Using PBE+D3(BJ) in VASP, we calculated the formation energy and band gap of 7 crystals that contain gallium, and the results are listed below. The mean atomic mass is not a calculated result. It follows directly from the formula.

```
crystal      structure  formation energy (eV/atom)  mean atomic mass (u)  band gap (eV)
GaIn5Te3Se3         Cm                       −0.37                105.29          0.226
Ga2Au2TeSe3       P3m1                       −0.06                112.24          0.000
Ga4Te3SeS2          Cm                       −0.25                 80.48          0.000
AlGa4In3Te8       P3m1                       −0.28                104.45          0.256
Ga2TeSe2          R-3m                       −0.35                 85.00          0.000
ScGaS3            P3m1                       −1.39                 42.17          1.300
Ga5In3Se8           Cm                       −0.51                 82.80          0.514
```

On the whole, formation energy and band gap pull in opposite directions here: where the formation energy is higher, the band gap is usually smaller. Counterexample: AlGa4In3Te8, formation energy −0.28 eV/atom, band gap 0.256 eV, against GaIn5Te3Se3, formation energy −0.37 eV/atom, band gap 0.226 eV. The formation energy is higher for AlGa4In3Te8, the band gap larger.